**Table of shear modulus, bulk modulus and density for crystals that contain palladium**

This table gives shear modulus, bulk modulus and density for 7 crystals that contain palladium. Calculations done in VASP 6.6.1 at the PBEsol level.

| crystal | shear modulus (GPa) | bulk modulus (GPa) | density (g/cm³) |
|---|---|---|---|
| CsKPdF6 (F-43m) | 7 | 17.73 | 4.001 |
| MgPd (R-3m) | 30 | 100.62 | 6.758 |
| YPdSn (half-Heusler) | 29 | 92.64 | 7.415 |
| MnPdSb (half-Heusler) | 26 | 112.21 | 8.204 |
| Fe3Pd (Fm-3m) | 61 | 196.38 | 9.181 |
| Pd3Mo (I4/mmm) | 104 | 244.47 | 11.889 |
| TlPd3 (I4/mmm) | 47 | 165.69 | 13.495 |

Where the shear modulus is higher, the bulk modulus is mostly higher as well. MgPd and MnPdSb go against this. Shear modulus: 30 GPa for MgPd, 26 GPa for MnPdSb. Bulk modulus: 100.62 GPa for MgPd, 112.21 GPa for MnPdSb. So MgPd has the higher shear modulus but the lower bulk modulus. Shear modulus runs from 7 GPa for CsKPdF6 up to 104 GPa for Pd3Mo.